## Table of mean nearest-neighbour distance and density for crystals of space group Fm-3m

This entry records mean nearest-neighbour distance and density of 19 crystals of space group Fm-3m. The values were calculated with MACE-MPA-0, using MACE 0.3.16. Unlike the other columns, the mean atomic mass followed directly from the formula.

| crystal | mean nearest-neighbour distance (Å) | density (g/cm³) | mean atomic mass (u) |
|---|---|---|---|
| Ca2AgOsO6 | 2.1389 | 5.567 | 47.4 |
| Li2TaNbO6 | 2.1497 | 5.062 | 38.4 |
| Pr2ZrCoO6 | 2.1522 | 6.728 | 52.8 |
| Sr2TiNbO6 | 2.1621 | 5.282 | 41.2 |
| SrRu2PbO6 | 2.1648 | 7.702 | 59.3 |
| Ba2ZnWO6 | 2.1744 | 7.310 | 62.0 |
| TaInGe2O6 | 2.1772 | 6.534 | 53.7 |
| Ba2TiSnO6 | 2.1872 | 6.480 | 53.7 |
| Ba2TaFeO6 | 2.2037 | 7.281 | 60.7 |
| Ga8P7N | 2.4665 | 5.132 | 49.3 |
| Ni7Au | 2.5571 | 10.671 | 76.0 |
| Cu3Sb | 2.7026 | 8.534 | 78.1 |
| CuW3 | 2.7067 | 16.727 | 153.8 |
| Cs2WCl6 | 2.7118 | 3.616 | 73.6 |
| NaTlCl3 | 2.9114 | 3.212 | 66.7 |
| Li3Pb | 2.9210 | 4.934 | 57.0 |
| K2TaI6 | 3.0826 | 4.475 | 113.4 |
| NaCd3 | 3.1174 | 6.412 | 90.1 |
| Rb3Sb | 3.8164 | 3.669 | 94.5 |

Of the crystals listed, Rb3Sb had the largest mean nearest-neighbour distance, 3.8164 Å, and Ca2AgOsO6 the smallest mean nearest-neighbour distance, 2.1389 Å. In most pairs of crystals, the one with the larger mean nearest-neighbour distance also had the higher mean atomic mass.

The comparison of Ga8P7N with SrRu2PbO6 ran the other way. With 2.4665 Å against 2.1648 Å, Ga8P7N had the larger mean nearest-neighbour distance, yet its mean atomic mass of 49.3 u was lower than the 59.3 u of SrRu2PbO6. A similar mean nearest-neighbour distance (2.7067 Å for CuW3, 2.7118 Å for Cs2WCl6) did not mean a similar mean atomic mass, which came out as 153.8 u and 73.6 u.